# Calculated volume per atom and maximum atomic spin moment of crystals of space group P4/mbm

The following table reports calculated volume per atom and maximum atomic spin moment for 9 crystals of space group P4/mbm. The calculations were made with PBE+U, and VASP was used throughout. It should be understood that the mean atomic mass follows from the formula and is not a calculated result.

\begin{tabular}{lrrr}
\hline
crystal & volume per atom (Å³) & max. spin moment of an atom (μB) & mean atomic mass (u) \\
\hline
Gd2Ag2Pb & 25.6 & 7.0 & 147 \\
Cs3MnF5 & 24.7 & 4.6 & 61 \\
Gd2Co2Pb & 21.4 & 7.0 & 128 \\
Rb2KMnF5 & 20.7 & 4.6 & 40 \\
RbK2MnF5 & 19.3 & 4.6 & 35 \\
CsK2NiF5 & 19.2 & 1.8 & 41 \\
RbK2CoF5 & 18.7 & 2.7 & 35 \\
CsK2MnF7 & 17.8 & 3.0 & 36 \\
Eu2Ga10Co3 & 17.1 & 6.7 & 79 \\
\hline
\end{tabular}

The 6 crystals that contain fluorine have a mean maximum atomic spin moment of 3.5 μB, while the remaining crystals have a mean of 6.9 μB. A tendency is apparent: the maximum atomic spin moment is mostly larger in those crystals where the mean atomic mass is higher. The tendency does not hold for CsK2NiF5 and RbK2MnF5. With a mean atomic mass of 41 u, CsK2NiF5 lies above RbK2MnF5 at 35 u, yet the maximum atomic spin moment of CsK2NiF5 is smaller, with 1.8 μB against 4.6 μB.